Volume per atom, density and minimum direct gap of crystals of three elements

For 7 crystals of three elements I computed the volume per atom, density and minimum direct gap with PBEsol+U. The calculations were carried out in VASP, and the table summarizes the results.

```
crystal            volume per atom (Å³)  density (g/cm³)  minimum direct gap (eV)
CaBe3O4 (I-42m)                   8.642             3.15                    4.967
SrHfO3 (I4/mcm)                  13.434             7.76                    4.145
Mg3Zn2O5 (I4/mmm)                 9.248             5.09                    3.451
GaCuO2 (P6_3/mmc)                10.901             6.29                    2.289
HfSnO4 (I4_1md)                  12.324             8.11                    2.226
PbTiO3 (P4mm)                    12.409             8.11                    2.141
SrSnO3 (I4/mcm)                  13.290             6.36                    1.836
```

On the whole, the density rises with the volume per atom: where the volume per atom is larger, the density is mostly higher too. An exception is SrSnO3: its volume per atom of 13.290 Å³ is larger than that of HfSnO4 (12.324 Å³), but its density is lower, 6.36 g/cm³ compared with 8.11 g/cm³. The density in g/cm³ is 1.6605 times the ratio of the mean atomic mass, in u, to the volume per atom, in Å³.